### Mean nearest-neighbour distance and lattice parameter c in a set of crystals of space group Fmmm

I used the unnamed code with r2SCAN+SOC to calculate the mean nearest-neighbour distance and lattice parameter c of 6 crystals of space group Fmmm, and the table lists the results.

```json
[
  {"crystal": "TiMoSi", "mean nearest-neighbour distance (Å)": 2.5420, "c (Å)": 8.595},
  {"crystal": "NbMoSi", "mean nearest-neighbour distance (Å)": 2.5696, "c (Å)": 8.632},
  {"crystal": "HfMoSi", "mean nearest-neighbour distance (Å)": 2.6107, "c (Å)": 8.972},
  {"crystal": "ZrMoSi", "mean nearest-neighbour distance (Å)": 2.6183, "c (Å)": 9.076},
  {"crystal": "TaW2", "mean nearest-neighbour distance (Å)": 2.7360, "c (Å)": 13.564},
  {"crystal": "W2MoSi6", "mean nearest-neighbour distance (Å)": 2.5856, "c (Å)": 13.611}
]
```

The mean nearest-neighbour distance ranges from 2.5420 Å for TiMoSi to 2.7360 Å for TaW2. Where one crystal has a larger mean nearest-neighbour distance than another, its lattice parameter c is in most cases larger too. ZrMoSi does not fit this tendency: its mean nearest-neighbour distance is larger than that of W2MoSi6 (2.6183 Å against 2.5856 Å), yet its lattice parameter c is smaller (9.076 Å against 13.611 Å). No consistent trend in mean nearest-neighbour distance appears along TiMoSi 2.5420 Å, ZrMoSi 2.6183 Å, HfMoSi 2.6107 Å, even though only one element changes down a group.